# Volume per atom and density for a set of crystals of space group Amm2

This table contains volume per atom and density of 17 crystals of space group Amm2. The values come from PW91 calculations run in VASP.

```
crystal      volume per atom (Å³)  density (g/cm³)
Zr3Co2WSi3                   15.6             7.80
SiGe7                        23.6             4.72
PbZrO3                       15.0             7.68
ZrTiPb2O6                    14.2             7.59
NbWSi3Ge                     14.8             8.13
PbTiO3                       13.0             7.75
Ge7C                         20.8             5.20
Zr3Ru2WSi3                   16.3             8.41
KScHf2O6                     14.0             6.37
Y2Re4SiGeC2                  16.1            10.81
KLaHf2O6                     14.1             7.43
BaTiO3                       13.3             5.81
KHf2BiO6                     14.4             8.09
KNbO3                        13.7             4.38
TiSnPb2O6                    14.8             7.62
SnPbO3                       14.3             8.66
KTaO3                        13.1             6.80
```

Y2Re4SiGeC2 has the highest density, at 10.81 g/cm³. KNbO3 has the lowest, at 4.38 g/cm³. No clear relation between volume per atom and density is seen in this table. The relation used throughout: density = mean atomic mass / volume per atom, times 1.6605 to convert from u/Å³ to g/cm³. PW91 usually gives volumes slightly larger than measured, and so densities slightly too low.